Here are the minimum optical phonon frequency and volume per atom of 8 crystals of three elements. None of these values is taken from experiment: each comes from my own LDA calculation in CP2K.

```
crystal,structure,min. optical phonon at Γ (cm⁻¹),volume per atom (Å³)
In3AsP2,Imm2,57,25.772
Ga3AlAs4,P-4m2,62,22.236
AlBAs2,R3m,89,17.678
AlBN2,R3m,312,7.952
MoSeS,P-6m2,32,18.244
GaAlAs2,Pmc2_1,53,22.266
Tl3Br2Cl,P-6m2,29,32.358
HgCdSe2,P3m1,26,27.851
```

In most cases, the crystal with the higher minimum optical phonon frequency has the smaller volume per atom. One counterexample is In3AsP2 compared with MoSeS. Its minimum optical phonon frequency is higher (57 cm⁻¹ versus 32 cm⁻¹), while its volume per atom is larger (25.772 Å³ versus 18.244 Å³). In this table Tl3Br2Cl has the largest volume per atom, 32.358 Å³, and AlBN2 the smallest, 7.952 Å³.